Below are 8 crystals of space group F-43m with their formation energy, density of states near the Fermi level, elastic constant C44 and mean nearest-neighbour distance. The values come from PBE calculations in GPAW.

```
crystal   formation energy (eV/atom)  DOS within 0.2 eV of the Fermi level (states/eV per atom)  C44 (GPa)  mean nearest-neighbour distance (Å)
K2InTl                         −0.08                                                      0.242       6.61                               3.5335
Na2InTl                        −0.14                                                      0.305      15.43                               3.2633
LaMgAlAu                       −0.49                                                      0.437      18.81                               3.1151
Li2InTl                        −0.22                                                      0.241      17.37                               3.0274
LiMgHgPd                       −0.45                                                      0.358      44.13                               2.8255
LiMgCdPd                       −0.46                                                      0.371      46.70                               2.8172
TiNiWMo                        −0.05                                                      1.283      93.98                               2.6753
ZnRhIrGe                       −0.33                                                      0.454      59.31                               2.6344
```

Where the elastic constant C44 is higher, the mean nearest-neighbour distance is mostly smaller. LaMgAlAu and Li2InTl go against this: LaMgAlAu has the higher elastic constant C44 (18.81 GPa against 17.37 GPa), yet its mean nearest-neighbour distance is larger (3.1151 Å against 3.0274 Å). The highest elastic constant C44 belongs to TiNiWMo (93.98 GPa) and the lowest to K2InTl (6.61 GPa).

Not every crystal here need be one that can be made, since some exist only on paper, and the calculations do not settle this.